This table reports the maximum gap near the Fermi level and maximum atomic spin moment of 6 point defects in crystals that contain oxygen, calculated with r2SCAN+D4 using VASP. Prior to computing the properties, each structure was relaxed with PBE.

```
crystal,crystal structure,defect,max. gap near the Fermi level (eV),max. spin moment of an atom (μB)
Li2CuO2,Immm,"Li interstitial, cell of 26 atoms",0.5,0.5
AlGaO3,Cm,"Ga vacancy (6-fold site), cell of 29 atoms",3.5,0.5
Mg3ZnO4,P4/mmm,"N-doped, +1.6% biaxial strain in the (001) plane, cell of 32 atoms",2.0,0.3
ZnBeO2,P3m1,"Zn vacancy, cell of 35 atoms",2.8,0.3
SiO2,P4_2/mnm,"P-doped, −3.6% biaxial strain in the (001) plane, cell of 24 atoms",1.5,0.4
Si2N2O,Cmc2_1,"N vacancy, cell of 29 atoms",1.7,0.2
```

Comparing the maximum atomic spin moment with the maximum gap near the Fermi level across the table reveals no systematic trend.